We worked through 17 crystals that contain antimony in VASP 6.6.1, computing the band gap, mean nearest-neighbour distance and density of each with mBEEF, and the results went into the table below.

| crystal | structure | band gap (eV) | mean nearest-neighbour distance (Å) | density (g/cm³) |
|---|---|---|---|---|
| NaLi2Sb | Heusler | 1.20 | 2.90 | 3.50 |
| GeSb2Te2Se2 | R-3m | 0.00 | 2.89 | 6.65 |
| InAu6Sb | Pmm2 | 0.00 | 2.86 | 15.96 |
| ScPdSb | half-Heusler | 0.36 | 2.74 | 7.20 |
| Al2In4Sb5P | P3m1 | 0.00 | 2.67 | 5.07 |
| Al2GaSb3 | I-4m2 | 1.07 | 2.67 | 4.61 |
| PtSb2 | Pa-3 | 0.00 | 2.66 | 10.96 |
| CdSiSb2 | I-42d | 0.55 | 2.64 | 5.31 |
| ZnGeSb2 | I-42d | 0.00 | 2.64 | 5.55 |
| CdSiSbAs | I2_12_12_1 | 0.62 | 2.51 | 5.20 |
| Ga4Sb3P | P-43m | 0.24 | 2.50 | 5.31 |
| MgSiSbAs | I2_12_12_1 | 1.28 | 2.50 | 3.90 |
| MgZnSi2Sb2As2 | C2 | 0.91 | 2.48 | 4.39 |
| ZnGeSbP | I2_12_12_1 | 0.40 | 2.45 | 5.02 |
| Al2GaSbP2 | Imm2 | 1.24 | 2.43 | 3.69 |
| ZnAlSbS | R3m | 0.53 | 2.42 | 4.11 |
| InSbF6 | R-3 | 3.75 | 2.03 | 4.29 |

InAu6Sb stood out with the highest density of the set, 15.96 g/cm³, and NaLi2Sb with the lowest density, 3.50 g/cm³. We saw band gap run against density in the main, so that a higher density usually went with a smaller band gap. An exception we marked was ScPdSb. Its density of 7.20 g/cm³ was higher than the 5.07 g/cm³ of Al2In4Sb5P, but its band gap of 0.36 eV came out larger than the 0.00 eV of Al2In4Sb5P. We saw the same thing again with Al2GaSb3 and ZnAlSbS. Of the two, Al2GaSb3 had the higher density (4.61 g/cm³ versus 4.11 g/cm³), and still it had the larger band gap, 1.07 eV versus 0.53 eV. We grouped together the 3 crystals that contain indium. Their density averaged 8.44 g/cm³, while the other crystals averaged 5.39 g/cm³.